### Crystals of three elements and their formation energy, density and density of states near the Fermi level

The table below lists the formation energy, density and density of states near the Fermi level of 14 crystals of three elements, calculated with PBE in VASP 6.6.1.

```
crystal      structure  formation energy (eV/atom)  density (g/cm³)  DOS within 0.2 eV of the Fermi level (states/eV per atom)
LiMgAl    half-Heusler                       0.217             1.55                                                      0.500
Ti4C3N            R-3m                      -1.126             5.00                                                      0.210
ZrV3C4            R-3m                      -0.518             6.09                                                      0.504
GaBi3Br3         Pm-3m                      -0.232             6.69                                                      0.433
Si2Pb3C3          Amm2                       1.040             7.02                                                      0.419
LaIn2Sn         P4/mmm                      -0.537             7.31                                                      0.537
Ti2V3Mo3          Pmm2                      -0.056             7.37                                                      1.229
InAg2Sb           Pmma                       0.035             7.82                                                      0.384
GePb8C            Imm2                       0.600             8.07                                                      0.433
In2AuSn          P-3m1                      -0.040             8.49                                                      0.456
TiTaNi4          F-43m                      -0.290            10.06                                                      1.384
MgPt4Sn          F-43m                      -0.372            14.07                                                      0.706
AlPtIr            P3m1                      -0.559            15.59                                                      0.371
ZnAlPt6         P4/mmm                      -0.504            17.37                                                      0.752
```

At 1.040 eV/atom, the formation energy of Si2Pb3C3 is the highest in the table, while Ti4C3N has the lowest, -1.126 eV/atom. Sorting the entries by density gives no recognizable pattern in the formation energy.